**Crystals of space group Imma that contain indium: lattice parameter c and density**

The table covers 12 crystals of space group Imma that contain indium. Their lattice parameter c and density were obtained from calculations with PET-OMat-S in UPET 0.3.1.

| crystal | c (Å) | density (g/cm³) |
|---|---|---|
| ZnInPt | 7.12 | 11.64 |
| MnAlInCo | 5.82 | 7.37 |
| YZnIn | 8.07 | 6.64 |
| GaInCdO4 | 9.05 | 6.48 |
| GaInAs2 | 7.93 | 6.39 |
| InGaZnO4 | 8.77 | 6.18 |
| ScAlGaInN4 | 8.77 | 6.07 |
| AlInCdO4 | 8.97 | 6.01 |
| ZnAlInO4 | 8.68 | 5.60 |
| MgGaInO4 | 8.77 | 5.37 |
| Sc2AlInN4 | 6.35 | 5.32 |
| CaAlIn | 8.36 | 4.11 |

There is no clear relation between density and lattice parameter c in this table.